### Computed Grüneisen parameter, entropy at 298 K and minimum optical phonon frequency for crystals that contain nickel

Below are 10 crystals that contain nickel with their Grüneisen parameter, entropy at 298 K and minimum optical phonon frequency, each calculated with PET-OMAD-S using UPET.

| crystal | Grüneisen parameter at 300 K | entropy at 298 K (J/(K·mol of atoms)) | min. optical phonon at Γ (cm⁻¹) |
|---|---|---|---|
| NiBiSe (P2_13) | 1.671 | 38.29 | 62.1 |
| LuNi2 (cubic Laves) | 1.758 | 35.74 | 107.0 |
| ScNi2 (cubic Laves) | 1.857 | 29.65 | 110.3 |
| Al3NiPtRh (P4mm) | 2.385 | 29.59 | 79.2 |
| AlNiCu (P3m1) | 1.959 | 28.71 | 114.4 |
| AlNiCu (Imm2) | 1.823 | 28.25 | 170.3 |
| ZrNiSi (Pnma) | 1.625 | 25.58 | 125.3 |
| Ni2B (I4/mcm) | 1.989 | 20.76 | 150.6 |
| YNi2B2C (I4/mmm) | 1.230 | 18.72 | 146.3 |
| NiB (Cmcm) | 1.639 | 17.07 | 210.4 |

A higher minimum optical phonon frequency generally goes along with a lower entropy at 298 K in this table, although the trend is not strict. AlNiCu (Imm2) runs against this trend. Its minimum optical phonon frequency is higher than that of YNi2B2C (170.3 cm⁻¹ against 146.3 cm⁻¹), yet its entropy at 298 K is higher (28.25 J/(K·mol of atoms) against 18.72 J/(K·mol of atoms)). The entropy at 298 K ranges from 17.07 J/(K·mol of atoms) for NiB to 38.29 J/(K·mol of atoms) for NiBiSe.